# Point defects in crystals that contain sulfur: distance to the site's neighbours, change in volume per atom and maximum atomic spin moment

Below are 8 point defects in crystals that contain sulfur with their distance to the site's neighbours, change in volume per atom and maximum atomic spin moment. All values come from rev-vdW-DF2 calculations run in VASP.

```
crystal,crystal structure,defect,mean distance to neighbours (Å),change in volume (%),max. spin moment of an atom (μB)
VPtS4,P-3m1,"Sb-doped, cell of 24 atoms",2.5189,2.1,1.245
Pt3Se5S,P3m1,"Cr-doped, cell of 36 atoms",2.4874,-0.1,2.810
HfVS4,P-3m1,"Nb-doped, cell of 24 atoms",2.4760,1.9,1.227
W2Se3S,P3m1,12.5% Fe,2.4627,-0.4,1.827
VS2,P6_3/mmc,"Ta-doped, cell of 24 atoms",2.4305,2.4,0.752
VWSe2S2,P3m1,"P-doped, cell of 24 atoms",2.4206,-0.6,0.705
HfTiS4,P3m1,"V-doped, cell of 24 atoms",2.4139,-0.9,0.895
WMoSe2S2,P-6m2,25% Fe,2.3575,-0.6,1.801
```

The distance to the site's neighbours mostly follows the change in volume per atom. A crystal whose change in volume per atom is larger usually also has a larger distance to the site's neighbours. Ta-doped VS2 and Cr-doped Pt3Se5S break the pattern. Ta-doped VS2 has the larger change in volume per atom, 2.4 % to −0.1 %, but its distance to the site's neighbours is smaller, 2.4305 Å to 2.4874 Å. At the two ends of the change in volume per atom range are Ta-doped VS2, with 2.4 %, and V-doped HfTiS4, with −0.9 %. The 4 crystals that contain vanadium have a mean change in volume per atom of 1.4 %, the others one of −0.5 %.